We calculated the density, volume per atom and formation energy of 10 crystals that contain sodium with MACE-MPA-0+D3(BJ), using MACE, and the results are listed below. Unlike the other columns, the mean atomic mass is taken from the formula and not from the calculations.

<table>
<tr><th>crystal</th><th>structure</th><th>density (g/cm³)</th><th>volume per atom (Å³)</th><th>mean atomic mass (u)</th><th>formation energy (eV/atom)</th></tr>
<tr><td>NaBH8O7</td><td>P-1</td><td>1.74</td><td>8.653</td><td>9.05</td><td>-1.434</td></tr>
<tr><td>Na2BH4ClO4</td><td>P4/nmm</td><td>2.13</td><td>10.421</td><td>13.36</td><td>-1.798</td></tr>
<tr><td>Na2Be2O3</td><td>P2_1/c</td><td>2.94</td><td>9.043</td><td>16.00</td><td>-2.306</td></tr>
<tr><td>Na2O</td><td>Pn-3m</td><td>1.69</td><td>20.299</td><td>20.66</td><td>-1.096</td></tr>
<tr><td>Na2S</td><td>Pnma</td><td>2.12</td><td>20.390</td><td>26.01</td><td>-1.168</td></tr>
<tr><td>Na2CaZrO4</td><td>P-1</td><td>3.85</td><td>13.008</td><td>30.16</td><td>-2.859</td></tr>
<tr><td>Na2CaZrO4</td><td>P1</td><td>3.85</td><td>13.008</td><td>30.16</td><td>-2.842</td></tr>
<tr><td>Na3AgO2</td><td>R-3m</td><td>2.95</td><td>19.616</td><td>34.81</td><td>-0.954</td></tr>
<tr><td>NaLiTaNbO6</td><td>C2</td><td>5.09</td><td>13.042</td><td>39.98</td><td>-2.690</td></tr>
<tr><td>KNaLi2Te2</td><td>Pmma</td><td>3.56</td><td>25.759</td><td>55.19</td><td>-1.057</td></tr>
</table>

The largest volume per atom in the table belongs to KNaLi2Te2 (25.759 Å³). The smallest volume per atom belongs to NaBH8O7 (8.653 Å³). On the whole, a higher mean atomic mass goes with a larger volume per atom in this table. Expect some exceptions. Compare NaLiTaNbO6 with Na2S: NaLiTaNbO6 has a higher mean atomic mass (39.98 u versus 26.01 u), and still its volume per atom of 13.042 Å³ is smaller than the 20.390 Å³ of Na2S.